This table gives calculated electron affinity, ionisation energy and minimum direct gap for 9 films that contain silicon. The calculations used optB86b-vdW and were run in VASP 6.6.1. Structural relaxation preceded the calculations and was carried out with PBE.

| crystal | crystal structure | film | electron affinity (eV) | ionisation energy (eV) | minimum direct gap (eV) |
|---|---|---|---|---|---|
| Si2GeC(11-20) | P3m1 | 3.5 Å | 4.50 | 4.646 | 0.1 |
| ZnSiAsP(11-20) | – | 8 Å, As at the surface | 4.95 | 5.103 | 0.2 |
| SiGeSn2(110) | Imm2 | 12.4 Å, H-capped | 4.22 | 4.774 | 0.6 |
| SiGe(110) | zinc blende | 15.9 Å, H-capped | 3.67 | 4.609 | 0.9 |
| SiGeO4(100) | P2_1 | 13.2 Å | 6.01 | 7.081 | 1.1 |
| Si2Ge(001) | C2/m | 10.1 Å, H-capped | 3.77 | 5.041 | 1.4 |
| Si4Cl(111) | – | 13 Å, H-capped, Cl at the surface | 4.96 | 5.860 | 1.5 |
| TiSiO4(100) | Pmn2_1 | 8.5 Å | 4.31 | 6.444 | 2.1 |
| SiO2(100) | P4_12_12 | 5.1 Å | 3.15 | 8.699 | 5.6 |

Values of the minimum direct gap extend from 5.6 eV in the case of SiO2(100) to 0.1 eV in the case of Si2GeC(11-20). There is a general tendency for the ionisation energy to be higher when the minimum direct gap is larger.

Compared with ZnSiAsP(11-20), SiGe(110) has a larger minimum direct gap (0.9 eV versus 0.2 eV) but a lower ionisation energy (4.609 eV versus 5.103 eV), contrary to the general pattern. Si4Cl(111) likewise departs from the trend. Its minimum direct gap (1.5 eV) is larger than that of SiGeO4(100) (1.1 eV), while its ionisation energy, at 5.860 eV, is lower than the 7.081 eV of SiGeO4(100). The 3 crystals that contain oxygen have a mean minimum direct gap of 2.9 eV, compared with 0.8 eV for the rest.